We calculated the elastic constant C44, elastic constant C11 and elastic constant C12 of 10 crystals that contain germanium with vdW-DF-cx in SIESTA, and the table collects the results.

| crystal | structure | C44 (GPa) | C11 (GPa) | C12 (GPa) |
|---|---|---|---|---|
| BaMgGe | half-Heusler | 3 | 72.08 | 14.8 |
| SrMgGe | half-Heusler | 11 | 82.93 | 12.5 |
| GePbO2 | P4/nmm | 21 | 85.33 | 85.3 |
| CaMgGe | half-Heusler | 22 | 95.69 | 14.7 |
| GePbO2 | P4mm | 28 | 89.74 | 84.3 |
| GeS2 | I-42d | 32 | 44.86 | 2.8 |
| GeTe | R3m | 55 | 109.26 | 22.3 |
| Si3Ge | P-4m2 | 69 | 166.13 | 26.9 |
| ZnGeN2 | R3m | 70 | 274.68 | 118.9 |
| HfNiGe | half-Heusler | 77 | 248.29 | 90.3 |

A higher elastic constant C12 tends to go with a higher elastic constant C11 in this table. GePbO2 (P4/nmm) and GeTe go against this tendency: GePbO2 (P4/nmm) has the higher elastic constant C12 (85.3 GPa against 22.3 GPa), yet its elastic constant C11, 85.33 GPa, is lower than that of GeTe, 109.26 GPa. Averaged over the 3 crystals that contain magnesium, the elastic constant C12 is 14.0 GPa. For the remaining crystals the mean is 61.5 GPa.